The band gaps shown for these 14 crystals that contain tin are calculated values, obtained with PBE0@PBE in GPAW. The atomic positions and cell shapes were taken from PBE relaxations done beforehand. The mean atomic mass column is read off the formula, not computed in the runs.

| crystal | structure | band gap (eV) | mean atomic mass (u) |
|---|---|---|---|
| Si2SnCO8 | C2 | 5.5 | 26 |
| Mg2Zn2SiSnO8 | Imm2 | 4.3 | 32 |
| SiGe2SnO8 | P1 | 5.5 | 35 |
| SnSiO4 | F-43m | 5.5 | 35 |
| SnSiO4 | C2 | 5.4 | 35 |
| MgSiGeSnN4 | P1 | 3.1 | 37 |
| SiGeSn2O8 | Cmm2 | 3.7 | 39 |
| HfSi2SnO8 | P2 | 5.8 | 40 |
| Si5Sn | P3m1 | 1.3 | 43 |
| GeSn3O8 | Immm | 3.1 | 46 |
| Sr2ZrSnO6 | P4/mmm | 4.7 | 48 |
| SrSnO2 | R3m | 3.4 | 60 |
| SrSnSe2 | R-3m | 2.3 | 91 |
| Sn2Pb2Te2SeS | Pm | 1.1 | 127 |

- The largest band gap in the table belongs to HfSi2SnO8, at 5.8 eV, and the smallest band gap to Sn2Pb2Te2SeS, at 1.1 eV.
- Sorting the table by mean atomic mass reveals a broad trend: crystals with a higher mean atomic mass mostly have a smaller band gap.
- The rule does not hold for every pair. HfSi2SnO8 has a higher mean atomic mass than Mg2Zn2SiSnO8 (40 u against 32 u), yet a larger band gap (5.8 eV against 4.3 eV).
- A mean band gap of 4.7 eV for the 10 crystals that contain oxygen stands against 1.9 eV for all the others.